# Crystals of three elements: density, density of states near the Fermi level and mean nearest-neighbour distance

Listed below are density, density of states near the Fermi level and mean nearest-neighbour distance of 11 crystals of three elements. Every value was calculated with HISS using the unnamed code.

| crystal | density (g/cm³) | DOS within 0.2 eV of the Fermi level (states/eV per atom) | mean nearest-neighbour distance (Å) |
|---|---|---|---|
| BaMgAl3 (I-4m2) | 3.2 | 0.274 | 2.899 |
| TiNbSi (P-62m) | 6.0 | 0.363 | 2.560 |
| Fe2NiPt5 (I4/mmm) | 16.5 | 0.287 | 2.712 |
| BaMgIn3 (I-4m2) | 5.7 | 0.261 | 3.067 |
| Re2SiGe (P2_1) | 14.2 | 0.474 | 2.396 |
| BaMgGa3 (I-4m2) | 5.2 | 0.279 | 2.837 |
| NbMoSi (P-62m) | 8.0 | 0.236 | 2.543 |
| SiSnP2 (I-42d) | 4.1 | 0.041 | 2.392 |
| Mg2Sc6O (Fm-3m) | 2.9 | 0.691 | 2.445 |
| Nb2Cr3Mo (R-3m) | 8.5 | 0.494 | 2.595 |
| TaNbSi (Fmmm) | 10.5 | 0.373 | 2.588 |

Of the crystals in the table, Mg2Sc6O has the highest density of states near the Fermi level, 0.691 states/eV per atom, and SiSnP2 the lowest density of states near the Fermi level, 0.041 states/eV per atom. Comparing the density with the density of states near the Fermi level row by row gives no clear pattern. In the series BaMgAl3 0.274 states/eV per atom, BaMgGa3 0.279 states/eV per atom, BaMgIn3 0.261 states/eV per atom, one element is replaced by the next one down its group each time, and the density of states near the Fermi level does not change in one direction throughout.